Calculations with LDA in SIESTA were performed for 9 crystals of three elements, and the resulting band gaps are collected in the table below. The geometries were taken from an earlier relaxation with PBEsol. Unlike the other columns, the mean atomic mass was not calculated but derived from the formula.

```
crystal  structure  mean atomic mass (u)  band gap (eV)
AlB2N3      Cmc2_1                 15.10          4.812
MgAl2O4       Imma                 20.32          4.663
GaAl3N4         Cm                 25.84          3.655
TiSnO4        R-3m                 38.43          1.453
AlInP2        P3m1                 50.94          1.353
LiGaTe2     P4/mmm                 82.97          0.000
BaTaTe3   P6_3/mmc                140.22          0.000
CuAgSn      I4/mmm                 96.71          0.000
Ga2Fe6C     P4/mmm                 54.06          0.000
```

Averaged over the 4 crystals that contain aluminium, the band gap is 3.621 eV, and averaged over the others, 0.291 eV. A higher mean atomic mass tends to go with a smaller band gap in this table.